# Calculated mean nearest-neighbour distance and work function for sheets that contain tungsten

For 10 sheets that contain tungsten, the mean nearest-neighbour distance and work function were calculated at the PBE level using GPAW. The results are collected in the following table.

| crystal | mean nearest-neighbour distance (Å) | work function (eV) |
|---|---|---|
| VWSe2S2 | 2.42 | 5.505 |
| TaW3S8 | 2.43 | 5.758 |
| ZrNbWS6 | 2.47 | 5.995 |
| TaWSe2S2 | 2.48 | 5.570 |
| W2Se3S | 2.48 | 5.095 |
| VWSe4 | 2.52 | 5.343 |
| HfWSe4 | 2.59 | 5.529 |
| ReWTe4 | 2.71 | 4.368 |
| WTe2 | 2.74 | 4.432 |
| WMo3Te8 | 2.74 | 4.532 |

Crystals with a larger mean nearest-neighbour distance tend to have a smaller work function. An exception: HfWSe4 has a larger mean nearest-neighbour distance than W2Se3S (2.59 Å and 2.48 Å), but the work function of HfWSe4, 5.529 eV, is larger than that of W2Se3S, 5.095 eV. Of the crystals in the table, 3 contain tellurium. Their mean work function is 4.444 eV, against 5.542 eV for the others. The work function ranges from 4.368 eV for ReWTe4 to 5.995 eV for ZrNbWS6.